Listed here are the minimum optical phonon frequency, lattice parameter a and electronic permittivity of 8 crystals of space group P3m1 that contain selenium, each value calculated with r2SCAN in the unnamed plane-wave code.

| crystal | min. optical phonon at Γ (cm⁻¹) | a (Å) | electronic relative permittivity |
|---|---|---|---|
| AlAgSe2 | 42.07 | 3.72 | 8.164 |
| Zn2CdSe2S | 42.02 | 4.05 | 6.126 |
| Zn2BeSe2S | 52.60 | 3.83 | 5.832 |
| Zn8Se3S5 | 29.23 | 3.88 | 5.780 |
| MgCdSe2 | 46.13 | 4.28 | 5.162 |
| MgCdSeS | 59.05 | 4.19 | 4.888 |
| Mg6TeSe5 | 29.09 | 4.28 | 4.393 |
| Mg8Se3S5 | 29.30 | 4.08 | 3.953 |

Where the electronic permittivity is higher, the lattice parameter a tends to be smaller. I note MgCdSe2 and Mg8Se3S5 as one departure from the rule. The electronic permittivity of MgCdSe2 (5.162) is higher than that of Mg8Se3S5 (3.953), and still its lattice parameter a, 4.28 Å, is larger than 4.08 Å. The electronic permittivity ranges from 3.953 for Mg8Se3S5 to 8.164 for AlAgSe2.